**Computed band gap, formation energy, density and lattice parameter a for crystals of space group P312 that contain oxygen**

The table below lists the band gap, formation energy, density and lattice parameter a of 7 crystals of space group P312 that contain oxygen, all calculated with PBEsol in VASP 6.6.1.

```
crystal    band gap (eV)  formation energy (eV/atom)  density (g/cm³)   a (Å)
SiGeO4             4.250                       −2.26            2.740  5.0870
CaTiMoO6           2.686                       −2.73            4.141  5.0989
Zr3Hf3O2           0.000                       −1.48           10.248  5.5446
InAg5SbO6          0.000                       −0.78            8.003  5.6800
InAg5PO6           0.000                       −0.84            7.976  5.4486
InAg5AsO6          0.000                       −0.71            8.002  5.5653
InAg5BiO6          0.000                       −0.66            8.413  5.8552
```

Crystals with a larger band gap mostly have a lower density. The highest density belongs to Zr3Hf3O2 (10.248 g/cm³) and the lowest to SiGeO4 (2.740 g/cm³).

PBEsol tends to give band gaps that are smaller than the measured values.